## Calculated volume per atom and density for crystals that contain indium

Here are 12 crystals that contain indium, each with its volume per atom and density. None of these numbers is measured. They come from r2SCAN calculations that I ran in the unnamed code.

```
crystal	volume per atom (Å³)	density (g/cm³)
TmInAu2 (Heusler)	20.98	13.4
Zr2In3Au3 (P-4m2)	20.07	11.6
InWO3 (cubic perovskite)	12.55	9.2
InNi (P6/mmm)	17.02	8.5
ZnIn2GeO6 (P-6m2)	11.93	6.5
La4InTe3 (I4/mmm)	34.73	6.3
In2HgTe4 (Aem2)	36.32	6.1
GaInTe2 (I222)	31.03	5.9
YSc2InN4 (I-4m2)	12.57	5.8
InBr (Cmcm)	32.54	5.0
LiInO2 (P6_3/mmc)	13.44	4.7
Ba2MgInSi2 (Pmm2)	30.84	4.2
```

I looked for a link between the density and the volume per atom in these crystals and did not find a clear one. Density is nothing more than the mean atomic mass divided by the volume per atom. For masses in u and volumes in Å³, multiplying by 1.6605 turns this into g/cm³. If I sort the table by density, TmInAu2 comes out on top at 13.4 g/cm³ and Ba2MgInSi2 at the bottom at 4.2 g/cm³.